Below are 13 crystals that contain zinc with their Young's modulus and transverse speed of sound, each calculated with MACE-MPA-0+D3(BJ) using MACE.

| crystal | Young's modulus (GPa) | transverse speed of sound (km/s) |
|---|---|---|
| Mg2Zn2SiSnO8 (Imm2) | 168.4 | 3.56 |
| Mg2ZnCd2S5 (Imm2) | 49.4 | 2.23 |
| Zn2AlGa2InO8 (C2/m) | 193.0 | 3.55 |
| Zn2PI (P3m1) | 26.5 | 1.42 |
| Mg2ZnBe2O5 (Imm2) | 161.8 | 4.12 |
| Na4Zn2GeSnO8 (P-1) | 159.3 | 3.53 |
| HgZnTe2 (R3m) | 41.7 | 1.51 |
| MgZnCdO3 (P3m1) | 80.9 | 2.39 |
| Ta2Zn2O7 (Fd-3m) | 188.8 | 3.15 |
| Zn3CdO4 (R3m) | 83.9 | 2.27 |
| ZnHgSe2 (P3m1) | 40.4 | 1.47 |
| Zn5CdSe2S4 (P3m1) | 67.8 | 2.33 |
| MgSc4ZnO8 (F-43m) | 188.2 | 4.29 |

Where the transverse speed of sound is higher, the Young's modulus is mostly higher as well. Mg2ZnBe2O5 runs against this: its transverse speed of sound is higher than that of Ta2Zn2O7 (4.12 km/s against 3.15 km/s), but its Young's modulus is lower (161.8 GPa against 188.8 GPa). Mean transverse speed of sound: 3.36 km/s for the 8 crystals that contain oxygen, 1.79 km/s for the rest.

The calculations say nothing about whether all of these crystals can be made. Some have been described only on paper.